Computed density and mean nearest-neighbour distance for a set of crystals that contain titanium

This section reports the density and mean nearest-neighbour distance of 7 crystals that contain titanium. The values were calculated with UPET 0.3.1, using PET-OMat-S. No calculation is involved in the mean atomic mass, which is determined by the formula.

```
crystal,structure,mean atomic mass (u),density (g/cm³),mean nearest-neighbour distance (Å)
TiCoO3,R-3,31.0,4.9,1.919
TiSe,Pnma,63.4,6.0,2.542
Ti3NbGe4,Pmmm,65.9,6.7,2.639
Ti2MnBe,Heusler,39.9,5.1,2.567
Ti4Si7Ge,C2,38.4,4.4,2.542
Ti2AlSn,P6_3/mmc,60.4,5.4,2.864
Ti2CN,Pmmn,30.4,5.1,2.134
```

When the crystals are compared in pairs, the one with the larger mean nearest-neighbour distance usually also has the higher mean atomic mass. This does not hold for Ti2MnBe compared with TiSe. With a larger mean nearest-neighbour distance, 2.567 Å versus 2.542 Å, Ti2MnBe nonetheless has a lower mean atomic mass, 39.9 u versus 63.4 u. TiSe and Ti2MnBe have nearly the same mean nearest-neighbour distance (2.542 Å and 2.567 Å) but clearly different mean atomic masses (63.4 u and 39.9 u).